This entry records calculated density and volume per atom for 6 crystals with the rock-salt structure. All values were obtained with revPBE+D3(BJ) as implemented in the unnamed code.

```
crystal  density (g/cm³)  volume per atom (Å³)
LaTe               6.832                 32.39
LaSe               6.670                 27.12
LaS                5.834                 24.33
MnO                5.330                 11.05
LaP                5.321                 26.51
NaCl               2.229                 21.77
```

In most cases, a crystal with a larger volume per atom also has a higher density. The tendency does not hold for LaP and LaS. Although the volume per atom of LaP is larger (26.51 Å³, compared with 24.33 Å³), its density of 5.321 g/cm³ is lower than the 5.834 g/cm³ of LaS. The density equals the mean atomic mass divided by the volume per atom. With the mass in u and the volume in Å³, the quotient is multiplied by 1.6605 to give g/cm³. For LaS 5.834 g/cm³, LaSe 6.670 g/cm³, LaTe 6.832 g/cm³, which differ only by one element taken down its group, the density rises from each member to the next.